**Computed shear modulus, Poisson's ratio and mean nearest-neighbour distance for crystals of space group P2_1/c**

For 10 crystals of space group P2_1/c I have computed the shear modulus, Poisson's ratio and mean nearest-neighbour distance with PET-OMat-S, using UPET. The results are collected in the table below. Unlike the other columns, the mean atomic mass requires no calculation of the kind described here, since it is fixed by the formula.

| crystal | shear modulus (GPa) | Poisson's ratio | mean atomic mass (u) | mean nearest-neighbour distance (Å) |
|---|---|---|---|---|
| TiO2 | 80.16 | 0.265 | 27 | 1.914 |
| HfVO4 | 99.89 | 0.295 | 49 | 1.970 |
| VO2 | 97.66 | 0.302 | 28 | 1.980 |
| TaFeO4 | 64.68 | 0.349 | 50 | 1.995 |
| IrMoO4 | 85.42 | 0.329 | 59 | 1.996 |
| HfO2 | 97.80 | 0.297 | 70 | 2.080 |
| CoPdGe2 | 58.31 | 0.315 | 78 | 2.397 |
| Al2AuPt | 35.72 | 0.363 | 112 | 2.545 |
| CoAuTe4 | 19.11 | 0.363 | 128 | 2.611 |
| SrSnS2 | 18.03 | 0.262 | 68 | 2.754 |

The highest shear modulus in the table belongs to HfVO4 and the lowest to SrSnS2. I find that shear modulus and mean nearest-neighbour distance tend to move in opposite directions: where the shear modulus is higher, the mean nearest-neighbour distance is usually smaller. I note an exception in HfO2 and TiO2. Although HfO2 has a higher shear modulus (97.80 GPa) than TiO2 (80.16 GPa), its mean nearest-neighbour distance of 2.080 Å is larger than the 1.914 Å found for TiO2. I have separated the 6 crystals that contain oxygen from the rest. Their mean shear modulus is 87.60 GPa, against 32.79 GPa for the others.